Listed here are 13 crystals that contain germanium with their mean nearest-neighbour distance, density and formation energy, calculated with LDA in CP2K 2026.2.

| crystal | structure | mean nearest-neighbour distance (Å) | density (g/cm³) | formation energy (eV/atom) |
|---|---|---|---|---|
| Si5GeC4 | Cm | 1.8284 | 3.64 | 0.1881 |
| Si8Ge5C | R3m | 2.2674 | 3.76 | 0.2015 |
| Si5Ge2Sn | Amm2 | 2.3743 | 3.89 | 0.0688 |
| SiGe | P-3m1 | 2.3649 | 4.06 | 0.0263 |
| Si5GeSn2 | Amm2 | 2.3968 | 4.10 | 0.0885 |
| Al4GeSb2Te | I-42m | 2.5206 | 4.22 | -0.1977 |
| SiGe | P1 | 2.3680 | 4.51 | 0.1569 |
| Zr3Si2GeN8 | Pm | 1.8299 | 4.58 | -1.3288 |
| VAlGe2 | R3m | 2.4469 | 5.31 | 0.3610 |
| La2GeI2 | R-3m | 3.1209 | 5.65 | -1.5033 |
| Sc4GeTe7 | P-3m1 | 2.8418 | 5.72 | -1.0492 |
| GeSnSb2Te5 | R3m | 2.9541 | 6.50 | -0.1173 |
| GeSn | I-4m2 | 2.8045 | 7.20 | 0.1890 |

Of all entries, GeSn has the highest density (7.20 g/cm³). Si5GeC4 has the lowest (3.64 g/cm³). The density tends to be higher in crystals whose mean nearest-neighbour distance is larger. Si5Ge2Sn and Zr3Si2GeN8 go against this tendency. The mean nearest-neighbour distance of Si5Ge2Sn is larger (2.3743 Å against 1.8299 Å), yet its density is lower (3.89 g/cm³ against 4.58 g/cm³). La2GeI2 and GeSn are also an exception. La2GeI2 has the larger mean nearest-neighbour distance (3.1209 Å against 2.8045 Å), yet its density is lower (5.65 g/cm³ against 7.20 g/cm³).